## Table of density, Poisson's ratio and shear modulus for crystals of three elements

Calculated values of the density, Poisson's ratio and shear modulus for 8 crystals of three elements are collected in the table. The calculations used PET-OMat-S+D3(BJ) in UPET. Mean atomic masses come straight from the formula, not from the calculations.

| crystal | density (g/cm³) | Poisson's ratio | mean atomic mass (u) | shear modulus (GPa) |
|---|---|---|---|---|
| TlHO2 (Pa-3) | 9.10 | 0.3698 | 59 | 34.5 |
| HgCdSe2 (P3m1) | 6.71 | 0.3765 | 118 | 13.2 |
| Cd2HgS3 (P3m1) | 5.67 | 0.3715 | 87 | 16.2 |
| LaClO (P4/nmm) | 5.48 | 0.2999 | 63 | 35.2 |
| V2Cd2O7 (Fd-3m) | 5.78 | 0.2808 | 40 | 88.6 |
| Sc3In2N5 (R-3m) | 6.11 | 0.2457 | 43 | 114.4 |
| As2Se3S11 (P-1) | 3.42 | 0.2705 | 46 | 12.1 |
| WMoO4 (Cm) | 8.17 | 0.2631 | 57 | 58.0 |

- HgCdSe2 has the highest Poisson's ratio in the table, 0.3765, and Sc3In2N5 the lowest, 0.2457.
- In most cases, a crystal with a higher mean atomic mass also has a higher Poisson's ratio.
- Against this tendency, WMoO4 has a higher mean atomic mass than V2Cd2O7 (57 u against 40 u) and still a lower Poisson's ratio (0.2631 against 0.2808).
- For the 3 crystals that contain cadmium, the Poisson's ratio averages 0.3429. The other crystals average 0.2898.